### Computed volume per atom and formation energy for crystals of space group R3m

We used VASP 6.6.1 with r2SCAN+D3(BJ) to calculate the volume per atom and formation energy of 7 crystals of space group R3m. The table shows the values.

| crystal | volume per atom (Å³) | formation energy (eV/atom) |
|---|---|---|
| Al2SeS | 23.21 | -0.922 |
| PdPtTeS | 19.78 | -0.288 |
| TaS2 | 19.42 | -1.260 |
| TaWS4 | 18.54 | -1.105 |
| ZnSnO3 | 11.71 | -1.630 |
| ZnGeO3 | 11.39 | -1.458 |
| ZnSiO3 | 10.21 | -1.863 |

There is a tendency for the formation energy to increase with the volume per atom. Al2SeS and PdPtTeS go against this tendency. The volume per atom of Al2SeS is larger (23.21 Å³ against 19.78 Å³), yet its formation energy is lower (-0.922 eV/atom against -0.288 eV/atom).

The formation energy shows no steady trend down the group (ZnSiO3 -1.863 eV/atom, ZnGeO3 -1.458 eV/atom, ZnSnO3 -1.630 eV/atom). The volume per atom of PdPtTeS (19.78 Å³) is close to that of TaS2 (19.42 Å³). The formation energy, however, is -0.288 eV/atom for PdPtTeS and -1.260 eV/atom for TaS2.